### Results for crystals of space group F-43m that contain iridium: maximum zone-centre phonon frequency without LO shift and lattice parameter a

The table lists maximum zone-centre phonon frequency without LO shift and lattice parameter a for 11 crystals of space group F-43m that contain iridium, all calculated with PET-OMAD-S in UPET.

<table>
<tr><th>crystal</th><th>max. phonon at Γ, no LO shift (cm⁻¹)</th><th>a (Å)</th></tr>
<tr><td>Li2CdIr</td><td>373.5</td><td>6.2199</td></tr>
<tr><td>HfTlIrRu</td><td>178.0</td><td>6.4490</td></tr>
<tr><td>TiAlAgIr</td><td>283.3</td><td>6.2032</td></tr>
<tr><td>Li2InIr</td><td>385.3</td><td>6.2331</td></tr>
<tr><td>TiAlIrRu</td><td>324.2</td><td>6.0358</td></tr>
<tr><td>HfAlIrRu</td><td>286.4</td><td>6.2207</td></tr>
<tr><td>ZrTiIr4</td><td>280.4</td><td>7.2748</td></tr>
<tr><td>Li2GaIr</td><td>433.8</td><td>5.9164</td></tr>
<tr><td>TiAlCuIr</td><td>302.7</td><td>6.0354</td></tr>
<tr><td>HfInIrRu</td><td>196.5</td><td>6.3980</td></tr>
<tr><td>Li2ZnIr</td><td>424.9</td><td>5.9112</td></tr>
</table>

At the top of the range in lattice parameter a stood ZrTiIr4 with 7.2748 Å, and at the bottom Li2ZnIr with 5.9112 Å. Where the lattice parameter a was larger, the maximum zone-centre phonon frequency without LO shift was mostly lower. Li2InIr and TiAlAgIr did not fit the tendency. Li2InIr had the larger lattice parameter a, 6.2331 Å against 6.2032 Å, and still the higher maximum zone-centre phonon frequency without LO shift, 385.3 cm⁻¹ against 283.3 cm⁻¹. The tendency also failed for Li2CdIr compared with TiAlCuIr: the lattice parameter a was 6.2199 Å for Li2CdIr and 6.0354 Å for TiAlCuIr, so Li2CdIr had the larger lattice parameter a, but the maximum zone-centre phonon frequency without LO shift of Li2CdIr (373.5 cm⁻¹) was higher than that of TiAlCuIr (302.7 cm⁻¹).

These results say nothing about whether each crystal can be made. Some of them exist only on paper.